Collected here are the distance to the site's neighbours and change in volume per atom of 15 point defects in crystals that contain magnesium, as obtained from PET-OMat-S calculations in UPET.

```
crystal,crystal structure,defect,mean distance to neighbours (Å),change in volume (%)
MgCO3,R-3c,25% B,1.371,1.40
MgSiN2,R3m,7.14% C,1.743,0.99
MgZn2Cd3O6,P3m1,"Ga-doped, cell of 36 atoms",1.927,-0.11
Mg2ZnO3,P2/m,"Al-doped, cell of 48 atoms",1.979,0.20
Mg3NiF8,P2/m,6.25% O,2.056,0.75
MgZn3O4,P3m1,"Mn-doped, cell of 32 atoms",2.073,0.80
MgZnO2,C2/m,"Ga-doped, cell of 36 atoms",2.075,1.16
MgTaNbO6,P-42_1m,"Zr-doped, cell of 36 atoms",2.097,1.08
MgZn2CdO4,R3m,"Sn-doped, cell of 32 atoms",2.201,0.46
MgF2,P4_2/mnm,"Au-doped, cell of 24 atoms",2.269,5.60
MgSc2GeO6,P2_1/c,"P-doped, cell of 40 atoms",2.428,5.70
MgZn3Te4,Amm2,"12.5% Sb, −0.75% biaxial strain in the (001) plane",2.652,0.55
MgCdTe2,R3m,"14.3% V, +0.75% biaxial strain in the (0001) plane",2.719,-0.53
MgGa2P2,P6_3/mmc,12.5% Y,2.818,1.04
MgIn2,I4/mmm,"Ag-doped, cell of 27 atoms",3.201,-0.74
```

At one end of the range lies Ag-doped MgIn2, with a distance to the site's neighbours of 3.201 Å. At the other lies MgCO3 with 25% B, with 1.371 Å. Judging from these values, change in volume per atom and distance to the site's neighbours are not related in any evident manner. Averaged over the 8 crystals that contain oxygen, the distance to the site's neighbours is 2.019 Å. For the remaining crystals the mean is 2.494 Å.